Computed band gaps for crystals that contain iodine

This table contains band gaps of 11 crystals that contain iodine, computed at the PBEsol+D3(BJ) level with GPAW. Structural relaxation had been carried out separately, with r2SCAN, prior to these calculations. The mean atomic mass was obtained from the formula, not from the calculations.

| crystal | structure | mean atomic mass (u) | band gap (eV) |
|---|---|---|---|
| KIF4 | I4/mcm | 40.3 | 2.949 |
| Ag2HgI4 | P-42m | 132.0 | 1.076 |
| K2SnI6 | P2_1/c | 106.5 | 0.884 |
| KGeI3 | cubic perovskite | 98.5 | 0.359 |
| CsBaI3 | Pnma | 130.2 | 3.692 |
| NaIO4 | I4_1/a | 35.6 | 2.241 |
| Rb2SnI6 | P2_1/c | 116.8 | 0.688 |
| Rb2Au2I3Cl3 | P1 | 105.2 | 0.357 |
| Na2HgI4 | P-42m | 107.7 | 2.008 |
| Cs2AuPI6 | P4/mmm | 125.5 | 0.000 |
| Cu2HgI4 | P-42m | 119.3 | 0.366 |

The largest band gap in the table is found for CsBaI3 (3.692 eV), the smallest for Cs2AuPI6 (0.000 eV). The band gap and the mean atomic mass do not appear to be related in any clear way here.